# Density of states near the Fermi level, maximum atomic spin moment and degree of spin polarisation near the Fermi level for a set of crystals that contain oxygen

We calculated the density of states near the Fermi level, maximum atomic spin moment and degree of spin polarisation near the Fermi level of 9 crystals that contain oxygen with LDA. The calculations used Quantum ESPRESSO. The table gives the results. The crystal structures were relaxed with PBE beforehand. The mean atomic mass comes from the chemical formula, not from the calculations.

```
crystal,DOS within 0.2 eV of the Fermi level (states/eV per atom),max. spin moment of an atom (μB),mean atomic mass (u),degree of spin polarisation (%)
TiVO4 (I-4m2),0.56,0.691,27.1,86.81
VO2 (rutile),0.62,0.758,27.6,64.41
VO2 (P4_2/mnm),0.62,0.759,27.6,64.61
SrRuO3 (I4/mcm),0.67,0.761,47.3,12.65
BaRu2PbO6 (Imm2),0.68,0.805,64.3,2.31
LaFeO3 (cubic perovskite),0.48,2.435,48.6,56.88
CoCuGe2O6 (R3),0.76,2.599,36.4,99.78
Sr2CoIrO6 (I4/m),0.55,2.703,52.2,44.77
LaMnO3 (cubic perovskite),0.24,2.843,48.4,26.85
```

Mean atomic mass and maximum atomic spin moment mostly rise together. A higher mean atomic mass usually comes with a larger maximum atomic spin moment. An exception is BaRu2PbO6. Its mean atomic mass of 64.3 u is higher than the 48.4 u of LaMnO3. Its maximum atomic spin moment of 0.805 μB is smaller than the 2.843 μB of LaMnO3.

On average, the maximum atomic spin moment is 0.736 μB for the 3 crystals that contain vanadium. For the rest, it is 2.024 μB. For maximum atomic spin moment, LaMnO3 stands at the top with 2.843 μB. TiVO4 stands at the bottom with 0.691 μB.